### Crystals that contain silicon: density of states near the Fermi level and Fermi velocity

For 12 crystals that contain silicon I ran rev-vdW-DF2 calculations in CP2K to get the density of states near the Fermi level and Fermi velocity. The values are in the table. Geometries: relaxed earlier with PBEsol, then kept fixed for these calculations. Mean atomic masses follow from the formulas alone.

| crystal | structure | DOS within 0.2 eV of the Fermi level (states/eV per atom) | mean Fermi velocity (×10⁵ m/s) | mean atomic mass (u) |
|---|---|---|---|---|
| AlSi | Cmmm | 0.4 | 13.84 | 27.5 |
| Ti2SiC | P-6m2 | 0.4 | 4.13 | 34.0 |
| NbSiC2 | R3m | 0.5 | 3.43 | 36.3 |
| NiSi2 | fluorite | 0.3 | 6.86 | 38.3 |
| SnGeSiC | Pmm2 | 0.3 | 8.73 | 57.9 |
| HfSiCN | R3m | 0.3 | 6.50 | 58.1 |
| WSiC2 | R3m | 0.4 | 3.45 | 59.0 |
| Ti2SiSn | P-6m2 | 0.8 | 3.92 | 60.6 |
| CoRuSiGe | P4mm | 0.7 | 2.48 | 65.2 |
| HfCo2Si | P4/mmm | 0.7 | 3.03 | 81.1 |
| Ti2SiPb | P-6m2 | 0.6 | 2.86 | 82.8 |
| WSiGe | I4mm | 0.2 | 4.88 | 94.9 |

- Of all rows, AlSi shows the highest Fermi velocity, at 13.84 ×10⁵ m/s. The lowest Fermi velocity belongs to CoRuSiGe, at 2.48 ×10⁵ m/s.
- Where the density of states near the Fermi level is higher, the Fermi velocity is usually lower. The rule is not strict.
- Compare AlSi and WSiGe. The density of states near the Fermi level of AlSi is higher (0.4 states/eV per atom against 0.2 states/eV per atom), and still its Fermi velocity is higher (13.84 ×10⁵ m/s against 4.88 ×10⁵ m/s).

Some of these crystals exist only on paper, and nothing in these calculations tells me whether they can be made.